I calculated the densities of states near the Fermi level of 9 crystals of space group P6/mmm with PBE, using CP2K 2026.2, and the values are collected in the table below. All structures had been relaxed with r2SCAN first, and I used them as they were. Keep in mind that the mean atomic mass is not a computed result. It is fixed by the composition.

| crystal | DOS within 0.2 eV of the Fermi level (states/eV per atom) | mean atomic mass (u) |
|---|---|---|
| NbP2 | 0.68 | 52 |
| MoP2 | 0.60 | 53 |
| NbAl2 | 0.60 | 49 |
| Al2Mo | 0.58 | 50 |
| NbB2 | 0.33 | 38 |
| NaAlAg3 | 0.25 | 75 |
| RbAu5 | 0.22 | 178 |
| KAu5 | 0.22 | 171 |
| NaAu5 | 0.20 | 168 |

I get the highest density of states near the Fermi level for NbP2 (0.68 states/eV per atom) and the lowest density of states near the Fermi level for NaAu5 (0.20 states/eV per atom). There is a loose tendency for crystals with a higher mean atomic mass to have a lower density of states near the Fermi level. Compare NbP2 with NbB2. The mean atomic mass of NbP2 is 52 u, that of NbB2 38 u, but the density of states near the Fermi level of NbP2, 0.68 states/eV per atom, is higher than that of NbB2, 0.33 states/eV per atom. Among the 3 crystals that contain gold, the mean density of states near the Fermi level is 0.21 states/eV per atom, compared with 0.51 states/eV per atom for the remaining ones.